The table lists 11 crystals of space group Fddd with their Young's modulus, volume per atom and bulk modulus, calculated with PBE in the unnamed plane-wave code.

```
crystal     Young's modulus (GPa)  volume per atom (Å³)  bulk modulus (GPa)
K2Li2GeSe4                  25.62                27.460                  23
LiAuTe                      12.50                27.003                  23
InHO                       134.87                12.335                 105
ZrSi2                      236.19                16.653                 131
Al2Ru                      257.49                14.045                 168
ScHO                       147.00                11.354                 123
YHO                        124.62                14.229                 102
LaHO                        91.08                17.563                  83
K2Au2GeSe4                  17.47                29.769                  15
AuHO                        83.65                11.592                 104
RuB2                       455.26                 8.970                 298
```

Crystals with a larger volume per atom mostly have a lower bulk modulus. ZrSi2 and AuHO go against this tendency: ZrSi2 has the larger volume per atom (16.653 Å³ against 11.592 Å³), yet its bulk modulus, 131 GPa, is higher than that of AuHO, 104 GPa. Another exception is Al2Ru compared with ScHO. Although Al2Ru has the larger volume per atom, 14.045 Å³ against 11.354 Å³ for ScHO, it has a higher bulk modulus: 168 GPa against 123 GPa. A mean volume per atom of 22.788 Å³ holds for the 3 crystals that contain gold, against 15.326 Å³ for the rest.